We ran r2SCAN+D3(BJ) calculations in VASP for 9 point defects in crystals that contain selenium. The table shows the resulting distance to the site's neighbours and maximum gap near the Fermi level.

| crystal | crystal structure | defect | mean distance to neighbours (Å) | max. gap near the Fermi level (eV) |
|---|---|---|---|---|
| Sb6Te8Se | Cm | 12.5% As | 2.978 | 0.3 |
| Hf2Se3S | Pm | Sb-doped, cell of 24 atoms | 2.883 | 0.4 |
| BiSb3Te5Se | R3m | Cd-doped, cell of 30 atoms | 3.050 | 0.4 |
| WMoSe2S2 | Pm | 25% Cl | 2.538 | 0.5 |
| W4Se5S3 | Pm | 25% Ta | 2.505 | 0.6 |
| W4Se3S5 | Pm | 25% V | 2.400 | 0.7 |
| Sn2SeS3 | Cm | 16.7% Cl | 2.776 | 0.9 |
| MoSe2 | P6_3/mmc | W-doped, cell of 24 atoms | 2.526 | 1.0 |
| Ga3InSe4 | P3m1 | Si-doped, cell of 32 atoms | 2.376 | 1.1 |

The largest maximum gap near the Fermi level is found for Si-doped Ga3InSe4 (1.1 eV), the smallest maximum gap near the Fermi level for Sb6Te8Se with 12.5% As (0.3 eV). The distance to the site's neighbours and the maximum gap near the Fermi level mostly run against each other: a larger distance to the site's neighbours usually means a smaller maximum gap near the Fermi level. Not all crystals follow this. Sn2SeS3 with 16.7% Cl has a larger distance to the site's neighbours than W4Se5S3 with 25% Ta, 2.776 Å against 2.505 Å. Its maximum gap near the Fermi level, 0.9 eV, is still larger than the 0.6 eV of W4Se5S3 with 25% Ta. With 2.538 Å and 2.526 Å, WMoSe2S2 with 25% Cl and W-doped MoSe2 are nearly equal in distance to the site's neighbours. Their maximum gap near the Fermi level is not: 0.5 eV versus 1.0 eV.